Computed values for point defects in crystals that contain nickel: density of states near the Fermi level and maximum atomic spin moment

The table lists the density of states near the Fermi level and maximum atomic spin moment of 8 point defects in crystals that contain nickel. The values were calculated with PBEsol in the unnamed plane-wave code.

| crystal | crystal structure | defect | DOS within 0.4 eV of the Fermi level (states/eV per atom) | max. spin moment of an atom (μB) |
|---|---|---|---|---|
| Ni7Pt | C2/m | 7.14% Pd | 1.5 | 0.8 |
| Co5Ni4 | I4/mmm | Au-doped, cell of 27 atoms | 1.1 | 1.7 |
| Al4Co3Ni2Ru3 | P2/m | 11.1% Pd | 1.0 | 0.8 |
| FeNi3 | Cu3Au type | Mn-doped, cell of 32 atoms | 0.9 | 2.9 |
| Fe3CoNi4Pd4 | Pmm2 | 16.7% Mn | 0.9 | 3.2 |
| MnFe2Ni6Pt3 | Pmm2 | 8.33% Li | 0.8 | 3.3 |
| CrNiSe2 | P-3m1 | Bi-doped, cell of 36 atoms | 0.7 | 2.7 |
| Ni4Si3Ge | Pm | Mn-doped, cell of 32 atoms | 0.3 | 0.7 |

Among these crystals, the density of states near the Fermi level is highest for Ni7Pt with 7.14% Pd and lowest for Mn-doped Ni4Si3Ge. The values are 1.5 states/eV per atom and 0.3 states/eV per atom. No clear link between the density of states near the Fermi level and the maximum atomic spin moment appears in these data.